For 13 crystals that contain oxygen we computed the mean nearest-neighbour distance and effective hole mass at the r2SCAN level in VASP. The results are given in the following table. We list the mean atomic mass for reference. It is taken from the formula rather than computed.

\begin{tabular}{lrrrr}
\hline
crystal & structure & mean nearest-neighbour distance (Å) & mean atomic mass (u) & hole mass (mₑ) \\
\hline
ZrSn2PbO6 & Fm-3m & 2.25 & 63.18 & 0.510 \\
Cu7AgO4 & C2/m & 1.86 & 51.39 & 0.651 \\
BaZr2PbO6 & I-42m & 2.23 & 62.30 & 1.223 \\
BaCaTiO4 & I4mm & 2.13 & 41.32 & 1.341 \\
WTeO6 & P2\_1 & 1.85 & 50.93 & 1.362 \\
Sr3ZrHfTiO9 & Amm2 & 2.13 & 48.30 & 1.426 \\
HfTi3O8 & P2 & 1.90 & 37.51 & 1.500 \\
AlIn3O6 & Cm & 1.99 & 46.74 & 1.503 \\
InPO4 & Cmmm & 1.77 & 34.96 & 1.534 \\
MnO2 & P4\_2nm & 1.86 & 28.98 & 1.714 \\
LiNbO3 & R3c & 1.93 & 29.57 & 1.806 \\
Al2SiO5 & Pnma & 1.68 & 20.26 & 2.481 \\
Cs2SrV4O12 & P4/mmm & 1.90 & 39.43 & 2.829 \\
\hline
\end{tabular}

Of all the crystals listed, Cs2SrV4O12 has the largest effective hole mass at 2.829 mₑ, while ZrSn2PbO6 has the smallest at 0.510 mₑ. As a rule of thumb for this table, the larger the effective hole mass, the lower the mean atomic mass, although the trend is not strict. For Cs2SrV4O12 against MnO2 it works the other way: the larger effective hole mass belongs to Cs2SrV4O12 (2.829 mₑ against 1.714 mₑ), but the mean atomic mass of Cs2SrV4O12 is higher (39.43 u against 28.98 u). On average, the effective hole mass is 1.053 mₑ for the 3 crystals that contain zirconium and 1.672 mₑ for all others.